Table of formation energy, Young's modulus and longitudinal speed of sound for crystals that contain yttrium

The 13 crystals that contain yttrium in the table come with their formation energy, Young's modulus and longitudinal speed of sound. These are SevenNet-l3i5 results from SevenNet. The mean atomic mass follows directly from each formula.

```
crystal    structure  formation energy (eV/atom)  Young's modulus (GPa)  mean atomic mass (u)  longitudinal speed of sound (km/s)
LaGd2YO6        P3m1                      -3.438                   93.7                  63.8                               4.925
LaYScAlO6         R3                      -3.375                  200.2                  39.6                               6.891
YTaO4         Pmn2_1                      -3.125                   52.1                  55.6                               5.504
YGaO3         P6_3cm                      -2.715                  180.7                  41.3                               6.782
YAsO4       I4_1/amd                      -2.365                  137.4                  38.0                               6.469
YGa2InO6          Cm                      -2.103                  134.2                  43.9                               5.587
YGaCu2O4        Imm2                      -1.785                  111.2                  43.7                               5.809
Y6ScGaN8        C2/m                      -1.486                  233.6                  47.5                               7.105
Y4Sb2S3        P-6m2                      -1.474                   44.5                  77.3                               4.112
La3YO          Pm-3m                      -1.107                   42.2                 104.3                               3.475
YSc2In2N5        P-1                      -0.991                  224.9                  47.8                               6.816
YScIn2N4          P1                      -0.771                  216.9                  52.4                               6.470
Y4In3Cu        Im-3m                      -0.424                   46.5                  95.5                               3.686
```

Of all entries, Y6ScGaN8 has the highest longitudinal speed of sound, 7.105 km/s. La3YO has the lowest one, 3.475 km/s. Crystals with a higher Young's modulus mostly have a higher longitudinal speed of sound as well. The tendency does not hold for LaGd2YO6 compared with YTaO4. LaGd2YO6 has the higher Young's modulus, 93.7 GPa against 52.1 GPa. Its longitudinal speed of sound of 4.925 km/s is still lower than the 5.504 km/s of YTaO4.